### Volume per atom and band gap of crystals of space group I-4m2 that contain oxygen

For 9 crystals of space group I-4m2 that contain oxygen, the volume per atom and band gap given below were obtained from PBEsol calculations performed in GPAW. The calculations say nothing about whether all of these crystals can be made, and some of them exist only on paper.

```
crystal     volume per atom (Å³)  band gap (eV)
YTaGe2O8                  11.931            3.6
LaTaSiGeO8                12.346            3.1
NbInSi2O8                 10.651            3.0
LaLuV2O8                  13.797            2.9
ZrTiSi2O8                 10.367            2.6
ZrNbSi2O8                 10.742            0.0
HfNbO4                    13.426            0.0
TaVO4                     12.132            0.0
Cu4SiGeO8                 10.726            0.0
```

For NbInSi2O8 and ZrNbSi2O8, the volume per atom is almost the same (10.651 Å³ versus 10.742 Å³), whereas the band gap differs distinctly (3.0 eV versus 0.0 eV). In this set, volume per atom and band gap do not appear to be related in any clear way.